**Table of elastic constant C33, Young's modulus, volume per atom and longitudinal speed of sound for crystals that contain nitrogen**

This table holds calculated values for 7 crystals that contain nitrogen. It gives their elastic constant C33, Young's modulus, volume per atom and longitudinal speed of sound. PBEsol in VASP 6.6.1 was used.

| crystal | structure | C33 (GPa) | Young's modulus (GPa) | volume per atom (Å³) | longitudinal speed of sound (km/s) |
|---|---|---|---|---|---|
| Ti2NbCN2 | I4mm | 611.0 | 489.4 | 9.9 | 9.405 |
| AlGa2N3 | P3m1 | 406.9 | 277.6 | 11.1 | 8.076 |
| YHfN2 | R-3m | 427.0 | 401.5 | 12.6 | 6.791 |
| Hf2MoC2N | I4mm | 583.0 | 455.6 | 11.2 | 6.657 |
| Al2InP2N | P3m1 | 192.6 | 117.0 | 18.5 | 6.542 |
| AlSnBrN2 | I-4m2 | 251.1 | 159.9 | 15.5 | 6.114 |
| TaWN | P3m1 | 454.2 | 283.9 | 12.7 | 5.266 |

The largest value of the volume per atom is 18.5 Å³, for Al2InP2N. The smallest is 9.9 Å³, for Ti2NbCN2. Crystals with a higher longitudinal speed of sound mostly have a smaller volume per atom. Al2InP2N is an exception. Its longitudinal speed of sound is higher than that of TaWN (6.542 km/s against 5.266 km/s). But its volume per atom is larger: 18.5 Å³ against 12.7 Å³. Split the table into the 3 crystals that contain aluminium and the rest. The mean volume per atom is 15.0 Å³ for the first group and 11.6 Å³ for the second.